Calculated values, PBE in VASP 6.6.1: formation energy, volume per atom and density for 9 crystals of space group P3m1, one row per crystal. PBE usually gives volumes slightly larger than measured, so these densities are likely a bit too low.

\begin{tabular}{lrrr}
\hline
crystal & formation energy (eV/atom) & volume per atom (Å³) & density (g/cm³) \\
\hline
MgCdSe2 & -0.94 & 28.35 & 4.315 \\
SiGe5Sn2 & 0.07 & 26.42 & 4.938 \\
CoNiPI & 0.01 & 20.99 & 5.448 \\
Hf3Ge4Sn & 0.17 & 26.80 & 7.318 \\
AlCu7Ag8 & 0.07 & 15.29 & 9.057 \\
HfVN2 & -1.33 & 10.31 & 10.369 \\
TaV2WCN3 & -0.65 & 9.81 & 11.015 \\
HfTiTaN3 & -1.45 & 10.71 & 11.614 \\
ReMo & 0.21 & 15.52 & 15.098 \\
\hline
\end{tabular}

On the whole the volume per atom falls as the density rises, with some exceptions. One exception is ReMo: its density is higher than that of HfVN2 (15.098 g/cm³ against 10.369 g/cm³), yet its volume per atom is larger (15.52 Å³ against 10.31 Å³). Why is ReMo denser than HfVN2 despite the larger volume per atom? Its mean atomic mass is higher: 141.08 u compared with 64.36 u. That accounts for it.